### On the volume per atom, formation energy and density of crystals of three elements

In this table you will find 15 crystals of three elements. I computed their volume per atom, formation energy and density with PET-OMat-S+D3(BJ), running UPET. The column with the mean atomic mass needs no calculation, since the formula already fixes it.

```
crystal   structure  volume per atom (Å³)  formation energy (eV/atom)  mean atomic mass (u)  density (g/cm³)
Rb2PdC2       P-3m1                  26.2                        0.03                    60              3.8
ScGaS3         P3m1                  20.9                       -1.40                    42              3.4
TaSbCl8          P2                  29.0                       -1.44                    59              3.4
Ga2TeSe          Cm                  27.3                       -0.42                    87              5.3
ZrHf2S6        C2/m                  21.6                       -1.70                    71              5.5
Sc2InN3       P-3m1                  11.7                       -1.36                    41              5.8
Sc2GaN3        Immm                  10.7                       -1.44                    34              5.2
MgGeP2       Pna2_1                  21.8                       -0.30                    40              3.0
GaInAs2        P3m1                  25.8                       -0.19                    84              5.4
Sb2Te2S         R3m                  29.0                       -0.17                   106              6.1
Mg5TeSe4      I-4m2                  27.2                       -1.13                    57              3.4
LiAlBr4       P-4m2                  24.2                       -1.23                    59              4.0
Sc4InN5        I4/m                  11.5                       -1.66                    36              5.3
LiIn5Te8         C2                  34.1                       -0.36                   114              5.6
ZnSiAs2       I-42d                  21.4                       -0.14                    61              4.7
```

Where the mean atomic mass is higher, the volume per atom is mostly larger as well. Not every pair fits. For ZrHf2S6 and Mg5TeSe4 the mean atomic mass is 71 u and 57 u, the volume per atom 21.6 Å³ and 27.2 Å³, so ZrHf2S6 has the smaller volume per atom in spite of its higher mean atomic mass. If we sort the table by volume per atom, Sc2GaN3 comes at one end with 10.7 Å³ and LiIn5Te8 at the other with 34.1 Å³. Among the 3 crystals that contain nitrogen, the volume per atom averages 11.3 Å³. Among the others it averages 25.7 Å³.